# Calculated mean nearest-neighbour distance, density and formation energy for crystals that contain phosphorus

Calculated mean nearest-neighbour distance, density and formation energy are given for 19 crystals that contain phosphorus. The calculations were done with rev-vdW-DF2 in VASP. Unlike the other columns, the mean atomic mass is taken from the formula. No calculation is needed for it.

| crystal | structure | mean nearest-neighbour distance (Å) | mean atomic mass (u) | density (g/cm³) | formation energy (eV/atom) |
|---|---|---|---|---|---|
| PdP6H12O4 | C2/m | 1.48 | 16 | 2.02 | -0.444 |
| AlB7P8 | Pmm2 | 1.89 | 22 | 2.16 | 0.137 |
| B3PN2 | Cmcm | 1.54 | 15 | 2.29 | -0.651 |
| AlP | P-6m2 | 2.30 | 29 | 2.32 | -0.186 |
| BeSiP2 | P-6m2 | 2.18 | 25 | 2.49 | 0.385 |
| GaB3PN3 | P-6m2 | 1.79 | 22 | 2.68 | 1.363 |
| GaB3P2N2 | Pmm2 | 1.62 | 24 | 2.87 | -0.082 |
| B5SbP6 | Amm2 | 1.91 | 30 | 2.94 | 0.417 |
| AlP2N3 | C2/m | 1.72 | 22 | 2.96 | -0.257 |
| FeNiP2S6 | C2 | 2.12 | 37 | 3.32 | -0.334 |
| CoPS3 | P4mm | 2.19 | 37 | 3.47 | -0.025 |
| SiPI | P3m1 | 2.54 | 62 | 4.29 | -0.085 |
| CaGaCuP2 | I-4m2 | 2.58 | 47 | 4.34 | -0.513 |
| Mn2P2Te3S3 | Cm | 2.32 | 65 | 4.57 | -0.173 |
| Ti2SbP2 | P6_3/mmc | 2.50 | 56 | 4.73 | -0.438 |
| As5P | Aem2 | 2.45 | 68 | 5.06 | 0.048 |
| GeSnPI | Pmn2_1 | 2.65 | 87 | 5.23 | -0.300 |
| TiWP2I2 | P-6m2 | 2.60 | 91 | 6.22 | 0.066 |
| W2SbP2 | P6_3/mmc | 2.52 | 110 | 10.89 | 0.175 |

When the crystals are compared, a higher density is usually matched by a higher mean atomic mass. Against this tendency, the mean atomic mass of AlP2N3 (22 u) is lower than that of AlP (29 u), although AlP2N3 has a higher density (2.96 g/cm³ against 2.32 g/cm³).

Heavier atoms are found in AlP than in AlP2N3. Even so, AlP is less dense. Density is the mean atomic mass divided by the volume per atom, and the volume per atom of AlP is 20.747 Å³, against 12.245 Å³ for AlP2N3. The larger volume is the reason. The crystals that contain antimony number 3. A mean density of 6.19 g/cm³ is found for them, against 3.52 g/cm³ for the rest. At the top of the range in density stands W2SbP2, with 10.89 g/cm³. At the bottom stands PdP6H12O4, with 2.02 g/cm³.